For 8 films that contain indium we calculated the electron affinity, ionisation energy and band gap with rev-vdW-DF2, running CP2K 2026.2, and the results are summarised below. The geometries used here come from an earlier relaxation with r2SCAN.

| crystal | crystal structure | film | electron affinity (eV) | ionisation energy (eV) | band gap (eV) |
|---|---|---|---|---|---|
| AlInTl2Se4(100) | I-42m | 12.0 Å | 5.085 | 5.933 | 0.848 |
| AlInO3(10-10) | P6_3/mmc | 11.4 Å | 4.465 | 5.727 | 1.263 |
| GaIn2AsP2(010) | Imm2 | 18.4 Å | 4.436 | 5.080 | 0.644 |
| LiInSe2(010) | Pna2_1 | 12.6 Å | 4.378 | 6.162 | 1.784 |
| In5As4P(11-20) | R3m | 8.6 Å | 4.213 | 5.071 | 0.858 |
| In3As2P(100) | I-4m2 | 8.5 Å | 4.123 | 4.988 | 0.865 |
| Ga2In2AsN3(11-20) | R3m | 3.5 Å | 4.026 | 5.593 | 1.567 |
| Sc3In2N5(010) | Immm | 9.1 Å | 2.985 | 4.257 | 1.272 |

Crystals with a higher ionisation energy tend to have a larger electron affinity as well. Not every pair fits. LiInSe2(010) has an ionisation energy of 6.162 eV and AlInO3(10-10) one of 5.727 eV, yet the electron affinity of LiInSe2(010) (4.378 eV) is smaller than that of AlInO3(10-10) (4.465 eV). Ga2In2AsN3(11-20) and In5As4P(11-20) are a further exception: Ga2In2AsN3(11-20) has the higher ionisation energy (5.593 eV against 5.071 eV), yet its electron affinity is smaller (4.026 eV against 4.213 eV). The ionisation energy ranges from 4.257 eV for Sc3In2N5(010) to 6.162 eV for LiInSe2(010).